**Crystals of four elements: calculated band gap, mean nearest-neighbour distance and formation energy**

For 20 crystals of four elements, the band gap, mean nearest-neighbour distance and formation energy listed here were calculated with r2SCAN, using the unnamed code. As for the mean atomic mass, it follows from the formula and involves no calculation.

| crystal | structure | band gap (eV) | mean nearest-neighbour distance (Å) | formation energy (eV/atom) | mean atomic mass (u) |
|---|---|---|---|---|---|
| Ga3CuP2Se2 | P-4m2 | 0.8 | 2.37 | -0.5424 | 61.6 |
| Mg3Zn2CdTe6 | P31m | 1.8 | 2.71 | -0.7988 | 90.1 |
| Li2BeSnS4 | I-4 | 3.0 | 2.24 | -1.1190 | 33.7 |
| AlGa3In2P6 | Cm | 0.8 | 2.33 | -0.3207 | 54.3 |
| Al6SbAs3P2 | Cm | 1.8 | 2.43 | -0.5780 | 47.5 |
| Zr4W3MoSi8 | Pm | 0.0 | 2.47 | -0.4212 | 77.3 |
| Al4SbAs2P | Cmmm | 0.0 | 2.60 | -0.1965 | 51.3 |
| Sr3ZrSn2O9 | P-3m1 | 3.9 | 2.20 | -2.8337 | 49.0 |
| ZrHf2CN2 | C2 | 0.0 | 2.27 | -1.7043 | 81.4 |
| BaNaZr2O6 | P4/mmm | 0.0 | 2.26 | -3.0618 | 43.9 |
| Mg2ZnSi3N6 | Cm | 1.8 | 1.78 | -0.8806 | 23.5 |
| Al2InSb2As | P3m1 | 0.2 | 2.60 | -0.3041 | 81.2 |
| MgZrTlAg | F-43m | 0.0 | 3.00 | -0.0615 | 106.9 |
| TaSn2BiO6 | Amm2 | 2.7 | 2.03 | -1.7882 | 72.3 |
| ZrSnPb2O6 | Fm-3m | 3.0 | 2.22 | -2.1291 | 72.0 |
| ZnCu2SiS4 | Pmn2_1 | 1.8 | 2.20 | -0.6965 | 43.6 |
| NaLiGa2Se4 | C222_1 | 2.4 | 2.47 | -0.9885 | 60.7 |
| TiNbAlC | P-3m1 | 0.0 | 2.33 | -0.7313 | 44.9 |
| NiCuSeS | P3m1 | 0.0 | 2.26 | -0.2230 | 58.3 |
| In2Ag2SnSb | P-4m2 | 0.0 | 2.90 | 0.0348 | 114.3 |

As a rule, the formation energy tends to be higher where the mean nearest-neighbour distance is larger. An exception appears with Mg3Zn2CdTe6 and NiCuSeS. Although Mg3Zn2CdTe6 has the larger mean nearest-neighbour distance (2.71 Å against 2.26 Å), its formation energy of -0.7988 eV/atom is lower than the -0.2230 eV/atom of NiCuSeS.